The table lists the effective hole mass, effective electron mass and minimum direct gap of 9 crystals of three elements, calculated with r2SCAN+D3(BJ) in the unnamed code. Before the property calculations, each structure was relaxed with PBE+D3(BJ). Unlike the calculated columns, the mean atomic mass comes from the formula.

| crystal | hole mass (mₑ) | electron mass (mₑ) | mean atomic mass (u) | minimum direct gap (eV) |
|---|---|---|---|---|
| Sc2I3Br3 (R3) | 0.71 | 2.1 | 88.8 | 2.675 |
| Sb4Te3Se3 (Pm) | 0.67 | 0.3 | 110.7 | 0.801 |
| Sn5Se3S7 (P3m1) | 0.59 | 0.4 | 70.3 | 1.150 |
| Sc2H3Br3 (R32) | 0.52 | 0.9 | 41.6 | 2.464 |
| Ga3Te2Se (Cm) | 0.37 | 0.2 | 90.6 | 1.100 |
| BiSbS3 (C2/m) | 0.30 | 0.2 | 85.4 | 0.439 |
| Hf5Se3S7 (P3m1) | 0.28 | 0.5 | 90.3 | 1.224 |
| GaIn3Se4 (P3m1) | 0.20 | 0.1 | 91.3 | 0.672 |
| In2TeSe (R3m) | 0.14 | 0.1 | 109.1 | 0.421 |

For the 6 crystals that contain selenium, the mean effective electron mass comes to 0.3 mₑ. The other crystals average 1.1 mₑ. In most cases, the larger the effective electron mass, the larger the minimum direct gap. Exceptions exist. One is Sb4Te3Se3, whose effective electron mass of 0.3 mₑ is larger than the 0.2 mₑ of Ga3Te2Se, while its minimum direct gap of 0.801 eV is smaller than the 1.100 eV of Ga3Te2Se.